### Films with (110) faces: mean nearest-neighbour distance and surface energy

Below are 8 films with (110) faces with their mean nearest-neighbour distance and surface energy. The values come from calculations with PET-MAD-S 1.6, run in UPET 0.3.1.

```
crystal       crystal structure    film  mean nearest-neighbour distance (Å)  surface energy (J/m²)
Hf5C2N3(110)             I4/mmm   9.1 Å                                2.207                   1.58
CaO(110)              rock salt  10.2 Å                                2.284                   1.69
GaAs(110)           zinc blende   4.1 Å                                2.403                   0.55
Cu(110)                     fcc   3.8 Å                                2.426                   1.91
In2Se3(110)                Imm2   7.7 Å                                2.525                   0.39
GaSb(110)           zinc blende   4.3 Å                                2.616                   0.48
TlBr(110)             rock salt  18.6 Å                                3.196                   0.17
Sn(110)                  I4/mmm  20.1 Å                                3.196                   0.36
```

The mean nearest-neighbour distance and the surface energy tend to move in opposite directions. A larger mean nearest-neighbour distance mostly goes with a lower surface energy. Cu(110) is an exception. Its mean nearest-neighbour distance is larger than that of Hf5C2N3(110) (2.426 Å against 2.207 Å). But its surface energy is higher: 1.91 J/m² against 1.58 J/m². The largest value of the surface energy is 1.91 J/m², for Cu(110). The smallest is 0.17 J/m², for TlBr(110).